**Results: minimum direct gap and density of crystals of four elements**

The table below lists the minimum direct gap and density of 8 crystals of four elements, as calculated with LDA in VASP. Mean atomic masses were derived from the formulas and are not outputs of the calculations.

```
crystal     structure  mean atomic mass (u)  minimum direct gap (eV)  density (g/cm³)
Ba2TiSi2O8       P4bm                  39.0                      4.1              4.6
Zr2HfTiO8        C222                  44.7                      3.0              5.7
LaMgAlO4         I4mm                  36.3                      2.9              5.2
AlGaIn2O6          R3                  42.2                      2.5              6.6
Sr2ZnMoO6       Fm-3m                  43.3                      2.3              6.0
WMoSeS3            Cm                  75.8                      1.5              7.1
NbAlPb2O6        Amm2                  63.0                      1.2              8.8
Cd2HgSeS2          Cm                  94.8                      0.2              6.2
```

When the crystals are compared in pairs, the one with the larger minimum direct gap usually has the lower density. Compare WMoSeS3 and Cd2HgSeS2: the minimum direct gap is larger for WMoSeS3 (1.5 eV against 0.2 eV), whereas the density of WMoSeS3 is higher (7.1 g/cm³ against 6.2 g/cm³). This does not follow the tendency. Of the crystals listed, Ba2TiSi2O8 has the largest minimum direct gap, 4.1 eV, and Cd2HgSeS2 has the smallest minimum direct gap, 0.2 eV.